For 9 crystals of four elements, we calculated the shear modulus, Poisson's ratio, minimum direct gap and transverse speed of sound with PBEsol, running Quantum ESPRESSO 7.5. Here is what came out.

```
crystal             shear modulus (GPa)  Poisson's ratio  minimum direct gap (eV)  transverse speed of sound (km/s)
BaGaGeH (P3m1)                     38.7           0.1869                      0.2                              2.61
Li2TaSbO6 (R3)                    103.6           0.2053                      3.5                              3.97
Ba2TaAlO6 (P4/mmm)                116.5           0.2307                      1.3                              3.93
Li2VSbO6 (R-3)                     99.3           0.2382                      2.0                              4.55
SrCaTi2O6 (Fm-3m)                 114.7           0.2467                      1.9                              5.00
Cs2NaAlCl6 (Fm-3m)                 13.6           0.2555                      4.1                              2.03
CaLi2SiO4 (I-42m)                  55.9           0.2612                      5.9                              4.33
BeCdTeSe (Pmm2)                    24.1           0.3115                      1.0                              2.10
Y2AsPO8 (I-4m2)                    57.8           0.3181                      4.2                              3.57
```

- None of the other crystals reaches the shear modulus of Ba2TaAlO6, which is 116.5 GPa, and none goes below that of Cs2NaAlCl6, which is 13.6 GPa.
- On the whole, the shear modulus follows the transverse speed of sound upward, although some crystals may not fit the trend.
- Compare Li2VSbO6 with Ba2TaAlO6. The transverse speed of sound is higher for Li2VSbO6 (4.55 km/s against 3.93 km/s), but the shear modulus of Li2VSbO6 is lower (99.3 GPa against 116.5 GPa).
- For the 6 crystals that contain oxygen, the shear modulus comes to 91.3 GPa on average, against 25.5 GPa for the remaining ones.

These calculations don't settle whether each crystal can be made. A few of them exist only on paper so far.